# Density of states near the Fermi level and Fermi velocity for a set of crystals that contain titanium

Using ABINIT with WC, we obtained the density of states near the Fermi level and Fermi velocity of 8 crystals that contain titanium, listed below. Before the calculations, the structures were relaxed using r2SCAN. The mean atomic mass comes from the formula alone and needs no calculation.

<table>
<tr><th>crystal</th><th>structure</th><th>DOS within 0.2 eV of the Fermi level (states/eV per atom)</th><th>mean Fermi velocity (×10⁵ m/s)</th><th>mean atomic mass (u)</th></tr>
<tr><td>TiNbCN</td><td>P4/mmm</td><td>0.39</td><td>7.098</td><td>41.70</td></tr>
<tr><td>TiVC2</td><td>R-3m</td><td>0.42</td><td>4.080</td><td>30.71</td></tr>
<tr><td>TiMoN2</td><td>P4/mmm</td><td>0.61</td><td>5.367</td><td>42.96</td></tr>
<tr><td>TiMoCN</td><td>P3m1</td><td>0.88</td><td>2.575</td><td>42.46</td></tr>
<tr><td>TiTaCu2</td><td>Heusler</td><td>1.15</td><td>2.082</td><td>88.98</td></tr>
<tr><td>TiAl</td><td>CsCl type</td><td>1.18</td><td>2.682</td><td>37.42</td></tr>
<tr><td>TiTaMo2</td><td>Heusler</td><td>1.20</td><td>4.894</td><td>105.18</td></tr>
<tr><td>TiTaNb2</td><td>Heusler</td><td>1.87</td><td>4.057</td><td>103.66</td></tr>
</table>

As a general tendency, the mean atomic mass is higher in crystals whose density of states near the Fermi level is higher. An exception appears for TiAl and TiMoN2, where TiAl has the higher density of states near the Fermi level (1.18 states/eV per atom against 0.61 states/eV per atom) but a lower mean atomic mass (37.42 u against 42.96 u). The 3 crystals that contain tantalum have a mean density of states near the Fermi level of 1.41 states/eV per atom, compared with 0.70 states/eV per atom for the rest.